Properties of films with (100) faces: surface energy and mean nearest-neighbour distance

Listed here are 12 films with (100) faces with their surface energy and mean nearest-neighbour distance. The values were calculated with PET-MAD-S 1.6, using UPET.

| crystal | crystal structure | film | surface energy (J/m²) | mean nearest-neighbour distance (Å) |
|---|---|---|---|---|
| Cd2TeSe(100) | P4/nmm | 8.3 Å | 0.1 | 2.640 |
| AlGa2As3(100) | I-4m2 | 10.2 Å | 0.7 | 2.440 |
| SrZnAu5(100) | I-4m2 | 3.6 Å | 1.0 | 2.791 |
| MgZr2TiBi2(100) | Immm | 4.2 Å | 1.1 | 3.008 |
| CaPdBN(100) | P4/nmm | 16.8 Å | 1.3 | 1.837 |
| Zr2HfN3(100) | C2/m | 6.9 Å | 1.4 | 2.216 |
| TiPtSi2(100) | Pmn2_1 | 5.4 Å | 1.6 | 2.448 |
| NiGe(100) | Pnma | 10.6 Å | 1.9 | 2.341 |
| WMoN2(100) | Imm2 | 5.7 Å | 2.0 | 2.091 |
| RhGe(100) | Pnma | 8.6 Å | 2.0 | 2.431 |
| TiCu(100) | P4/nmm | 6.3 Å | 2.3 | 2.548 |
| IrW(100) | Pmma | 13.3 Å | 2.9 | 2.672 |

Within this set, knowing the mean nearest-neighbour distance of a crystal says little about its surface energy. AlGa2As3(100) and RhGe(100) have almost the same mean nearest-neighbour distance (2.440 Å and 2.431 Å), but their surface energies differ clearly: 0.7 J/m² against 2.0 J/m².